### Computed volume per atom, minimum direct gap and density across a set of crystals that contain oxygen

This table reports the volume per atom, minimum direct gap and density of 19 crystals that contain oxygen, calculated with PBE+U using Quantum ESPRESSO 7.5.

```
crystal,structure,volume per atom (Å³),minimum direct gap (eV),density (g/cm³)
ZnO,zinc blende,12.42,1.0,5.4
ZnO,wurtzite,12.39,1.1,5.5
ZrSiO4,Cmmm,10.54,1.4,4.8
Sr2TiPbO6,Fm-3m,13.88,1.7,6.3
MgZnO2,P3m1,12.26,2.0,4.1
TiO2,rutile,10.74,2.1,4.1
Ti2N2O,Cmc2_1,16.90,2.3,2.7
HfTiO4,Cmmm,11.84,2.4,6.8
BaTi2PbO6,I4mm,13.94,2.5,6.4
TiSnPb2O6,Fm-3m,13.31,2.5,8.4
BaTiO3,P4mm,13.40,2.5,5.8
SrTiO3,P4mm,12.39,2.6,4.9
TiO2,I4_1/amd,11.78,2.7,3.8
HfPbO3,P4mm,14.64,2.7,9.8
BaTiO3,Amm2,13.43,2.8,5.8
BaTiO3,R3m,13.43,2.8,5.8
TiC2O6,C222,11.67,2.9,2.7
TiO2,P3_121,20.31,3.6,2.2
ZrHfO4,P-4m2,11.44,4.4,8.1
```

The lowest density is found for TiO2 (P3_121) (2.2 g/cm³), the highest density for HfPbO3 (9.8 g/cm³). For these entries, knowing the volume per atom does not allow the density to be judged in any clear way. Since density is the mean atomic mass divided by the volume per atom, it can be read off directly from these two quantities. For masses in u and volumes in Å³, the quotient times 1.6605 is the density in g/cm³.